### Cobalt-doped crystals: calculated substitution energy and density of states near the Fermi level

For 8 cobalt-doped crystals we collect here the substitution energy and density of states near the Fermi level, obtained from calculations with r2SCAN in VASP.

| crystal | crystal structure | defect | substitution energy (eV) | DOS within 0.4 eV of the Fermi level (states/eV per atom) |
|---|---|---|---|---|
| ThOs2Si2 | I4/mmm | Co-doped, cell of 25 atoms | 0.3 | 0.429 |
| MnB2 | P6/mmm | Co-doped, cell of 24 atoms | 1.5 | 0.239 |
| Cr3Si | Pm-3n | Co-doped, cell of 32 atoms | 0.7 | 0.733 |
| NbCuPd6 | P4/mmm | Co-doped, cell of 32 atoms | 0.4 | 0.677 |
| Ir3W | P6_3/mmc | Co-doped, cell of 24 atoms | 0.7 | 0.575 |
| Al3Ni2 | P-3m1 | Co-doped, cell of 45 atoms | 0.5 | 0.279 |
| FeSi | CsCl type | Co-doped, cell of 32 atoms | 0.0 | 0.236 |
| RuB2 | Pmmn | Co-doped, cell of 24 atoms | 1.1 | 0.282 |

Knowing the density of states near the Fermi level of a crystal here tells us little about its substitution energy, since the two do not appear to be related in any clear way. In this set, no crystal exceeds Co-doped Cr3Si in density of states near the Fermi level (0.733 states/eV per atom), and none falls below Co-doped FeSi (0.236 states/eV per atom). Co-doped MnB2 and Co-doped FeSi have almost equal density of states near the Fermi level, 0.239 states/eV per atom and 0.236 states/eV per atom, yet their substitution energy is quite different: 1.5 eV for the first and 0.0 eV for the second.

Defect energies are for neutral defects, with atoms exchanged with the pure elements.